## Crystals of space group Imm2: calculated mean nearest-neighbour distance, minimum optical phonon frequency and Debye temperature

Calculated mean nearest-neighbour distance, minimum optical phonon frequency and Debye temperature are given below for 12 crystals of space group Imm2. All values were obtained with PBEsol using the unnamed code.

```
crystal     mean nearest-neighbour distance (Å)  min. optical phonon at Γ (cm⁻¹)  elastic Debye temperature (K)
Ti2VMoN2                                   1.99                           157.32                            577
VMoN2                                      2.10                           272.85                            876
VWN2                                       2.11                           246.51                            724
TaMoN2                                     2.17                           200.50                            648
NbMoN2                                     2.18                           224.95                            756
ZrNb2CN2                                   2.20                           150.38                            690
HfTa2Nb2C5                                 2.22                           114.46                            644
AgSi2P3                                    2.26                            50.63                            414
Ga3AsP2                                    2.37                            84.18                            395
Al5As2P3                                   2.38                            82.65                            458
Al3SbAsP                                   2.47                            69.12                            368
CdHg2S3                                    2.53                            26.79                            179
```

The minimum optical phonon frequency and the Debye temperature tend to go up and down together across the table. NbMoN2 and VWN2 run against this trend. The Debye temperature of NbMoN2 is higher (756 K versus 724 K), while its minimum optical phonon frequency is lower (224.95 cm⁻¹ versus 246.51 cm⁻¹). Along the series VMoN2 272.85 cm⁻¹, NbMoN2 224.95 cm⁻¹, TaMoN2 200.50 cm⁻¹, in which one element is replaced by the next down its group, the minimum optical phonon frequency falls at each step.